Minimum direct gaps of crystals that contain cadmium

This table covers 8 crystals that contain cadmium. Its columns give the minimum direct gaps. The numbers come from PBE calculations run in Quantum ESPRESSO 7.5. Keep in mind how the structures were prepared. They were relaxed earlier with PBEsol. Note the mean atomic mass in the table. It depends only on the formula and is not a calculation result.

```
crystal     structure  mean atomic mass (u)  minimum direct gap (eV)
MgCd2O3          P3m1                    50                     0.29
CdPdP4             Pc                    57                     0.49
ZnCdSe2          P3m1                    84                     0.74
ZnCd3Se2S2         Pm                    78                     0.87
ZnCdSiO4         Imma                    39                     1.17
Cd4Pb2SeS5       P3m1                    92                     1.20
Zn3CdS4         P-43m                    55                     1.85
Mg3Cd2O5       I4/mmm                    38                     2.20
```

Which crystal has the largest minimum direct gap? The answer is Mg3Cd2O5, with 2.20 eV. The smallest minimum direct gap is found for MgCd2O3, with 0.29 eV. The minimum direct gap does not rise or fall in any clear way with the mean atomic mass. For these crystals, the two seem unrelated.